Below you'll find the maximum gap near the Fermi level and maximum shift of a host atom of 6 point defects in crystals that contain platinum. Everything was calculated in VASP at the rev-vdW-DF2 level.

| crystal | crystal structure | defect | max. gap near the Fermi level (eV) | max. shift of a host atom (Å) |
|---|---|---|---|---|
| PdPtSe2S2 | P2_1/c | Se-on-S antisite, cell of 24 atoms | 0.25 | 0.1 |
| PtSn2Se2S4 | P-3m1 | Pt-on-Sn antisite, cell of 36 atoms | 0.39 | 0.2 |
| PtSnSe3S | Pm | Pt-on-Se antisite (site 3 of 6), cell of 24 atoms | 0.29 | 0.3 |
| PtSnSe2S2 | P2/m | Pt-on-Se antisite, cell of 24 atoms | 0.61 | 0.5 |
| PdPtSe3S | P2_1 | S interstitial, cell of 25 atoms | 0.39 | 1.0 |
| PtSnS4 | P-3m1 | Sn vacancy, cell of 23 atoms | 0.81 | 1.0 |

Roughly speaking, crystals with a larger maximum gap near the Fermi level tend to have a larger maximum shift of a host atom too. It doesn't hold for the Pt-on-Se antisite in PtSnSe2S2 compared with the S interstitial in PdPtSe3S. Its maximum gap near the Fermi level is larger (0.61 eV against 0.39 eV), yet its maximum shift of a host atom, at 0.5 Å, is smaller than that of the S interstitial in PdPtSe3S, at 1.0 Å.